Calculations with SIESTA at the optB88-vdW level yielded the gap between filled and empty levels and maximum atomic spin moment reported below for 9 point defects in crystals that contain oxygen.

```
crystal	crystal structure	defect	gap between filled and empty levels (eV)	max. spin moment of an atom (μB)
Na2CaOF2	P4/mmm	Na vacancy, cell of 23 atoms	0.00	0.3
Si3SnO8	Cmmm	Si vacancy (site 1 of 2), cell of 23 atoms	0.00	0.6
Mg7ZnO8	P2/m	14.3% Li	0.00	0.2
Hf2GeSnO6	–	Nb-doped, sheet, cell of 30 atoms	0.00	0.6
CaCu2O2	I4_1/amd	25% Co	0.12	1.8
TlSbO2	P4mm	12.5% Zn, −2.25% biaxial strain in the (001) plane	0.16	0.3
Zr3SiO8	Cmmm	Nb-doped, cell of 24 atoms	0.40	0.8
HfO2	P2_1/c	6.25% N	0.41	0.6
CaCl2O4	–	Cl vacancy, sheet, cell of 27 atoms	0.56	0.5
```

The data do not reveal a clear dependence of the gap between filled and empty levels on the maximum atomic spin moment.